### Calculated electron affinity and effective electron mass of sheets that contain selenium

The table lists the electron affinity and effective electron mass of 8 sheets that contain selenium, calculated with r2SCAN+rVV10 in VASP. All calculations used structures relaxed beforehand with PBE+D3(BJ).

| crystal | form | electron affinity (eV) | electron mass (mₑ) |
|---|---|---|---|
| BiSbTe2Se | 2 layers | 4.441 | 0.1 |
| Sb2TeSeS | 2 layers | 4.536 | 0.1 |
| Ga2InSe2S | single layer | 3.863 | 0.2 |
| Sn2SeS3 | 2 layers | 5.293 | 0.4 |
| Ta2Se5 | single layer | 5.372 | 0.4 |
| Hf2SeS3 | single layer | 5.115 | 0.4 |
| WSeS | single layer | 3.744 | 0.4 |
| WMoSe4 | 2 layers | 3.959 | 0.7 |

The largest electron affinity in the table belongs to Ta2Se5 (5.372 eV), the smallest electron affinity to WSeS (3.744 eV). Compared across the table, effective electron mass and electron affinity follow no evident pattern.